### The lattice parameter b and formation energy of crystals of space group P-1 that contain nitrogen

The table lists the lattice parameter b and formation energy of 8 crystals of space group P-1 that contain nitrogen. All values were calculated with PBEsol in VASP.

```
crystal	b (Å)	formation energy (eV/atom)
Sc6Al3GaIn2N12	6.264	-1.2800
La2C2BrN4Cl	7.599	-1.2896
Sc6Al3Ga2InN12	6.208	-1.3262
Sc3Al2InN6	6.897	-1.3677
Sc6Al4GaInN12	6.834	-1.4211
Hf2NbVN4	6.198	-1.6099
Hf2N2O	5.748	-2.2871
Zr7N4O8	6.191	-2.8737
```

The lattice parameter b is largest for La2C2BrN4Cl and smallest for Hf2N2O. The values are 7.599 Å and 5.748 Å. In most pairs of crystals, the one with the larger lattice parameter b also has the higher formation energy. Check Sc3Al2InN6 and Sc6Al3GaIn2N12 for yourself. Sc3Al2InN6 has the larger lattice parameter b (6.897 Å, against 6.264 Å for Sc6Al3GaIn2N12), yet its formation energy (-1.3677 eV/atom) is lower than that of Sc6Al3GaIn2N12 (-1.2800 eV/atom).